Using VASP and PBEsol, we calculated the density of states near the Fermi level and work function for 10 films that contain phosphorus, and the table shows the results.

| crystal | crystal structure | film | DOS within 0.2 eV of the Fermi level (states/eV per atom) | work function (eV) |
|---|---|---|---|---|
| ZrVP(001) | Pnma | 11.7 Å | 0.7 | 3.9 |
| YP(001) | rock salt | 11.2 Å | 0.1 | 4.1 |
| NbP(11-20) | WC type | 8.2 Å | 0.5 | 4.1 |
| YRu2P2(100) | I4/mmm | 10.0 Å | 0.5 | 4.3 |
| Ta2AsP(11-20) | – | 10 Å, As at the surface | 0.6 | 4.3 |
| Ta7P2C5(11-20) | – | 11 Å, P at the surface | 0.7 | 4.4 |
| LuNi4P2(001) | P4_2/mnm | 7.1 Å | 0.9 | 4.5 |
| Mo5P2C3(11-20) | – | 7 Å, P at the surface | 0.6 | 4.6 |
| Ni5As2P8(001) | – | 14 Å, As at the surface | 0.2 | 4.9 |
| Pt2As3P(001) | – | 11 Å, P at the surface | 0.4 | 4.9 |

In this table, work function and density of states near the Fermi level show no clear connection. No crystal in the table exceeds the density of states near the Fermi level of LuNi4P2(001), at 0.9 states/eV per atom, and none falls below that of YP(001), at 0.1 states/eV per atom.